## Density and volume per atom of crystals that contain tin

Calculated values of the density and volume per atom for 11 crystals that contain tin are collected in the table. The calculations used PBE in VASP 6.6.1. One column is not a calculated result: the mean atomic mass, which is fixed by the formula.

| crystal | structure | density (g/cm³) | volume per atom (Å³) | mean atomic mass (u) |
|---|---|---|---|---|
| LiSn2 | P2/c | 5.49 | 24.7 | 81.5 |
| Ca2Sn2N | P6_3/mmc | 4.59 | 24.0 | 66.3 |
| SnSe | P6_3/mmc | 4.76 | 34.5 | 98.8 |
| PtSn2Te3 | R-3m | 7.62 | 29.6 | 135.9 |
| SnBr4Cl | F-43m | 4.74 | 27.6 | 79.0 |
| SnC2 | P6_3/mmc | 4.24 | 18.6 | 47.6 |
| SnTe3 | Immm | 5.63 | 37.0 | 125.4 |
| Sn2Sb3 | R-3c | 5.72 | 35.0 | 120.5 |
| Sn2Bi | I4/mmm | 8.46 | 29.2 | 148.8 |
| Nb2SnSe | P-4m2 | 5.48 | 29.0 | 95.9 |
| AlSn4 | P-43m | 5.53 | 30.2 | 100.4 |

Looking at the density column, the highest value belongs to Sn2Bi (8.46 g/cm³) and the lowest to SnC2 (4.24 g/cm³). A higher mean atomic mass mostly goes with a higher density in this table. Compare SnSe with LiSn2. The mean atomic mass of SnSe is higher (98.8 u against 81.5 u), while its density is lower (4.76 g/cm³ against 5.49 g/cm³). The volume per atom of SnSe is 34.5 Å³, compared with 24.7 Å³ for LiSn2. That is why SnSe ends up less dense even with its heavier atoms, because density is mean atomic mass divided by volume per atom.